Here are 12 crystals of space group Cm, each with its transverse speed of sound and formation energy as calculated using PET-OMat-S in UPET 0.3.1.

```
crystal       transverse speed of sound (km/s)  formation energy (eV/atom)
Al5Sb3AsP                                  3.0                       -0.28
NiPt3W                                     2.3                       -0.28
Ti2VCr2N5                                  4.6                       -1.10
MgZnCd2S4                                  2.3                       -0.86
Al5Sb2As2P                                 3.1                       -0.34
CoNi2RhRu                                  3.1                        0.08
Ag2HgSiTeSe3                               1.5                       -0.22
Cu6SeS5                                    2.1                       -0.19
Ni3RhRu                                    3.1                        0.05
Mg2ZnHg2Te5                                1.6                       -0.50
Nb3Co6AgW3                                 2.8                        0.05
Zn2Pb3Se2S3                                1.4                       -0.55
```

In this table, the transverse speed of sound does not rise or fall in any consistent way with the formation energy. Averaged over the 3 crystals that contain nickel, the formation energy is -0.05 eV/atom. For the others, it is -0.44 eV/atom. The formation energy spans the range from -1.10 eV/atom for Ti2VCr2N5 to 0.08 eV/atom for CoNi2RhRu.